**Product of resistivity and mean free path, maximum zone-centre phonon frequency without LO shift, Drude plasma energy and volume per atom of selected crystals that contain platinum**

We report the product of resistivity and mean free path, maximum zone-centre phonon frequency without LO shift, Drude plasma energy and volume per atom of 6 crystals that contain platinum. All values were obtained from PBEsol calculations performed with VASP.

| crystal | resistivity × mean free path (×10⁻¹⁶ Ω m²) | max. phonon at Γ, no LO shift (cm⁻¹) | Drude plasma energy (eV) | volume per atom (Å³) |
|---|---|---|---|---|
| Fe3Pt (Cu3Au type) | 6.2 | 291.86 | 6.2 | 12.32 |
| FeNiPt2 (P4/mmm) | 8.0 | 234.05 | 6.1 | 13.18 |
| TiAlPtRu (P4mm) | 16.0 | 390.37 | 3.7 | 14.24 |
| PdPt3 (I4/mmm) | 4.4 | 208.32 | 7.0 | 14.85 |
| AgPt3 (Cu3Au type) | 6.7 | 205.51 | 6.6 | 15.26 |
| Pt3Sn (Cu3Au type) | 30.5 | 176.54 | 2.4 | 16.07 |

Among the crystals considered, Pt3Sn has the largest volume per atom (16.07 Å³), while Fe3Pt has the smallest (12.32 Å³). A larger volume per atom is, for the most part, accompanied by a lower maximum zone-centre phonon frequency without LO shift. This tendency is not without exceptions. Although TiAlPtRu has the larger volume per atom (14.24 Å³ against 12.32 Å³ for Fe3Pt), its maximum zone-centre phonon frequency without LO shift of 390.37 cm⁻¹ is higher than that of Fe3Pt, 291.86 cm⁻¹.